Mean nearest-neighbour distance and density of crystals of space group P-3m1

Listed below are 13 crystals of space group P-3m1. Their mean nearest-neighbour distance and density were calculated in MACE 0.3.16 with MACE-MPA-0. Mean atomic mass follows from the formula, not from the calculations.

| crystal | mean nearest-neighbour distance (Å) | density (g/cm³) | mean atomic mass (u) |
|---|---|---|---|
| IrRu | 2.655 | 17.23 | 146.6 |
| Al3RhIr2 | 2.599 | 11.56 | 94.7 |
| InAu | 2.808 | 10.65 | 155.9 |
| NiCu3Ru2 | 2.565 | 9.91 | 75.2 |
| ZrHfNbN3 | 2.244 | 9.65 | 67.4 |
| NiCu2Ag | 2.552 | 9.10 | 73.4 |
| CoAgSn2 | 2.637 | 8.35 | 101.1 |
| LaLuO3 | 2.331 | 8.26 | 72.4 |
| CoMoP2 | 2.291 | 6.97 | 54.2 |
| ZrTi2N3 | 2.169 | 6.11 | 38.2 |
| Zr8Al2C3N3 | 2.378 | 6.05 | 53.9 |
| ScGaCu2O4 | 1.919 | 5.11 | 38.2 |
| MgCu2SnS4 | 2.256 | 3.49 | 49.8 |

Crystals with a higher density mostly have a higher mean atomic mass. Against the trend, NiCu3Ru2 has a higher density than CoAgSn2, 9.91 g/cm³ against 8.35 g/cm³, while its mean atomic mass of 75.2 u is lower than the 101.1 u of CoAgSn2. CoAgSn2 has heavier atoms than NiCu3Ru2 yet is less dense. The reason is the volume per atom, 20.1 Å³ against 12.6 Å³. Density ranges from 3.49 g/cm³ for MgCu2SnS4 to 17.23 g/cm³ for IrRu.